Calculated band gap and formation energy for crystals of space group C2

The table below gives the band gap and formation energy of 7 crystals of space group C2, calculated with PBE+D3(BJ) in VASP 6.6.1. The mean atomic mass listed here requires no calculation beyond averaging the atomic masses in the formula.

```
crystal       band gap (eV)  formation energy (eV/atom)  mean atomic mass (u)
AlB5P3N3                1.2                      −0.335                  18.0
AlB5As3N3               0.9                      −0.152                  29.0
Li3AlGa2S6              1.7                      −1.009                  31.6
AlIn4SbAs2P2            0.4                      −0.193                  82.0
TaAgP2Se6               0.0                      −0.171                  82.5
MgTiP2Te6               0.0                      −0.242                  90.0
TaSeS                   0.0                      −0.960                  97.3
```

The mean atomic mass and the band gap broadly move in opposite directions: entries whose mean atomic mass is higher mostly have a band gap that is smaller. One departure from the trend involves Li3AlGa2S6 and AlB5P3N3. The mean atomic mass is 31.6 u for Li3AlGa2S6 and 18.0 u for AlB5P3N3, whereas the band gap is 1.7 eV and 1.2 eV respectively, so the band gap of Li3AlGa2S6 is larger despite its higher mean atomic mass. If the table is divided according to whether the crystals contain aluminium, the 4 that do have a mean band gap of 1.1 eV and the rest 0.0 eV. Whether every one of these crystals can actually be made is not something these calculations show. Some are known only on paper.